# Computed elastic constant C13, elastic constant C44 and lattice parameter a for crystals of space group P-6m2 that contain lead

Each of the 7 crystals of space group P-6m2 that contain lead below is given with its elastic constant C13, elastic constant C44 and lattice parameter a. These were calculated with SevenNet-0 in SevenNet 0.13.0.

```
crystal     C13 (GPa)  C44 (GPa)  a (Å)
CaNi4Si2Pb         46         21   3.90
Zr4AlPb            53         12   5.04
Sc4ZnPb            41          8   5.05
Sc4AgPb            48         10   5.07
Sc4HgPb            46          9   5.11
Sc4CdPb            41          8   5.11
LiSc4Pb            29          8   5.13
```

In general, the higher the elastic constant C44, the higher the elastic constant C13. An exception is CaNi4Si2Pb. It has a higher elastic constant C44 than Sc4AgPb (21 GPa and 10 GPa), yet a lower elastic constant C13 (46 GPa and 48 GPa).